For 10 crystals that contain oxygen, we calculate the band gaps with PBE, running the calculations in PySCF, and collect the results in the table below. All calculations start from crystal structures that PBEsol has already relaxed. Unlike the other columns, the mean atomic mass needs no calculation beyond the formula itself.

```json
[
  {"crystal": "SrCaTi2O6 (Fm-3m)", "mean atomic mass (u)": 31.94, "band gap (eV)": 1.858},
  {"crystal": "SrCaZrTiO6 (Pmm2)", "mean atomic mass (u)": 36.28, "band gap (eV)": 2.772},
  {"crystal": "InH3O3 (P6_3/m)", "mean atomic mass (u)": 23.69, "band gap (eV)": 2.672},
  {"crystal": "SrNbO3 (cubic perovskite)", "mean atomic mass (u)": 45.70, "band gap (eV)": 0.000},
  {"crystal": "HfGeO4 (P4/nbm)", "mean atomic mass (u)": 52.52, "band gap (eV)": 3.820},
  {"crystal": "Hf2N2O (I4/mmm)", "mean atomic mass (u)": 80.20, "band gap (eV)": 1.975},
  {"crystal": "Al2O3 (R-3)", "mean atomic mass (u)": 20.39, "band gap (eV)": 5.882},
  {"crystal": "Li2TiSiO5 (P4/nmm)", "mean atomic mass (u)": 18.87, "band gap (eV)": 3.383},
  {"crystal": "BaSrZr2O6 (I-42m)", "mean atomic mass (u)": 50.34, "band gap (eV)": 3.550},
  {"crystal": "CdTiO3 (R32)", "mean atomic mass (u)": 41.65, "band gap (eV)": 1.923}
]
```

The largest band gap belongs to Al2O3 (5.882 eV) and the smallest to SrNbO3 (0.000 eV). In these crystals, the mean atomic mass does not follow the band gap in any clear way.